### Maximum atomic spin moment and maximum gap near the Fermi level in point defects in crystals that contain selenium

Calculated with PBEsol in GPAW 26.7.0: maximum atomic spin moment and maximum gap near the Fermi level of 8 point defects in crystals that contain selenium.

| crystal | crystal structure | defect | max. spin moment of an atom (μB) | max. gap near the Fermi level (eV) |
|---|---|---|---|---|
| TiSeS | – | 14.3% Fe, sheet | 1.374 | 0.323 |
| Na2SeO3 | P321 | Se vacancy, cell of 35 atoms | 0.413 | 1.884 |
| Mg4Te3Se | P-4m2 | P-doped, cell of 32 atoms | 0.225 | 1.767 |
| As2Se3 | – | Se-on-As antisite, sheet, cell of 30 atoms | 0.194 | 0.772 |
| Zn2SeS | R3m | In-doped, cell of 28 atoms | 0.162 | 0.955 |
| K3SbSe4 | R3c | Cl-doped, cell of 32 atoms | 0.128 | 0.805 |
| In4Se3S | – | 6.25% Cd, sheet | 0.078 | 1.185 |
| Zn3Cd3SeS5 | P3m1 | Zn vacancy (next to 3 S and 1 Se), cell of 35 atoms | 0.000 | 1.109 |

No clear link between maximum atomic spin moment and maximum gap near the Fermi level appears here. The maximum gap near the Fermi level ranges from 0.323 eV for TiSeS with 14.3% Fe to 1.884 eV for the Se vacancy in Na2SeO3.